## Crystals that contain platinum compared by maximum zone-centre phonon frequency without LO shift, Young's modulus, density and transverse speed of sound

For 13 crystals that contain platinum, we calculated the maximum zone-centre phonon frequency without LO shift, Young's modulus, density and transverse speed of sound with PET-MAD-S 1.6, using UPET, and collect the results here.

| crystal | max. phonon at Γ, no LO shift (cm⁻¹) | Young's modulus (GPa) | density (g/cm³) | transverse speed of sound (km/s) |
|---|---|---|---|---|
| LiAlPtSn (F-43m) | 347.6 | 34.7 | 9.0 | 1.2 |
| AlCuPt2F12 (P-1) | 619.2 | 61.7 | 6.1 | 2.0 |
| PdPtGe (Amm2) | 236.4 | 82.4 | 13.5 | 1.5 |
| PtRu2W (Amm2) | 206.0 | 404.4 | 16.7 | 3.1 |
| PdPtSiGe (Pmc2_1) | 340.8 | 155.4 | 10.7 | 2.3 |
| Pt2Te2SeS (Pm) | 276.2 | 58.4 | 8.9 | 1.6 |
| Ta3AgPtW3 (Pmmm) | 203.3 | 203.5 | 17.5 | 2.1 |
| TlPt5Pb (P4/mmm) | 156.3 | 100.8 | 17.8 | 1.4 |
| Pt2WMo (Pm) | 228.2 | 304.0 | 18.2 | 2.5 |
| Hf4CdPt (C2/m) | 166.5 | 117.7 | 13.9 | 1.8 |
| PtPb4 (Ccce) | 106.8 | 36.0 | 12.1 | 1.1 |
| PtP2 (Pa-3) | 458.8 | 270.0 | 9.1 | 3.5 |
| Pt2BiN3 (P2_1) | 1618.7 | 93.5 | 11.4 | 1.8 |

The highest maximum zone-centre phonon frequency without LO shift in the table belongs to Pt2BiN3 (1618.7 cm⁻¹), the lowest to PtPb4 (106.8 cm⁻¹). Crystals with a higher density tend to have a lower maximum zone-centre phonon frequency without LO shift. Compare Pt2WMo and PtPb4: Pt2WMo has the higher density, 18.2 g/cm³ against 12.1 g/cm³, yet its maximum zone-centre phonon frequency without LO shift of 228.2 cm⁻¹ is higher than the 106.8 cm⁻¹ found for PtPb4. As with all such calculations, it remains open whether all of these crystals can be made. Several exist only on paper.